Calculated values of mean nearest-neighbour distance and surface energy for 9 films with (001) faces are collected in the table. All calculations used SevenNet-l3i5 and were run in SevenNet.

```json
[
  {"crystal": "Sn(001)", "crystal structure": "I4_1/amd", "film": "8.9 Å", "mean nearest-neighbour distance (Å)": 2.9920, "surface energy (J/m²)": 0.315},
  {"crystal": "Al(001)", "crystal structure": "fcc", "film": "10.0 Å", "mean nearest-neighbour distance (Å)": 2.8383, "surface energy (J/m²)": 0.777},
  {"crystal": "La2O3(001)", "crystal structure": "P-3m1", "film": "18.1 Å", "mean nearest-neighbour distance (Å)": 2.4379, "surface energy (J/m²)": 0.630},
  {"crystal": "ZrO2(001)", "crystal structure": "P4_2/mnm", "film": "8.1 Å", "mean nearest-neighbour distance (Å)": 2.0310, "surface energy (J/m²)": 1.705},
  {"crystal": "MgF2(001)", "crystal structure": "Pa-3", "film": "7.4 Å", "mean nearest-neighbour distance (Å)": 1.9621, "surface energy (J/m²)": 0.704},
  {"crystal": "TiO2(001)", "crystal structure": "I4_1/amd", "film": "12.1 Å", "mean nearest-neighbour distance (Å)": 1.9515, "surface energy (J/m²)": 1.025},
  {"crystal": "Fe4B3(001)", "crystal structure": "C2/c", "film": "11.1 Å", "mean nearest-neighbour distance (Å)": 1.9443, "surface energy (J/m²)": 2.997},
  {"crystal": "HfTiO4(001)", "crystal structure": "P2_1", "film": "5.0 Å", "mean nearest-neighbour distance (Å)": 1.9182, "surface energy (J/m²)": 2.024},
  {"crystal": "GeO2(001)", "crystal structure": "rutile", "film": "5.8 Å", "mean nearest-neighbour distance (Å)": 1.8173, "surface energy (J/m²)": 0.922}
]
```

Among these crystals, the mean nearest-neighbour distance is largest for Sn(001) (2.9920 Å) and smallest for GeO2(001) (1.8173 Å). Crystals with a larger mean nearest-neighbour distance tend to have a lower surface energy. The trend does not hold for ZrO2(001) relative to GeO2(001). The mean nearest-neighbour distance is larger for ZrO2(001) (2.0310 Å) than for GeO2(001) (1.8173 Å), while the surface energy is higher for ZrO2(001) (1.705 J/m²) than for GeO2(001) (0.922 J/m²). TiO2(001) and Fe4B3(001) have nearly the same mean nearest-neighbour distance, 1.9515 Å and 1.9443 Å, but clearly different values of surface energy, 1.025 J/m² and 2.997 J/m².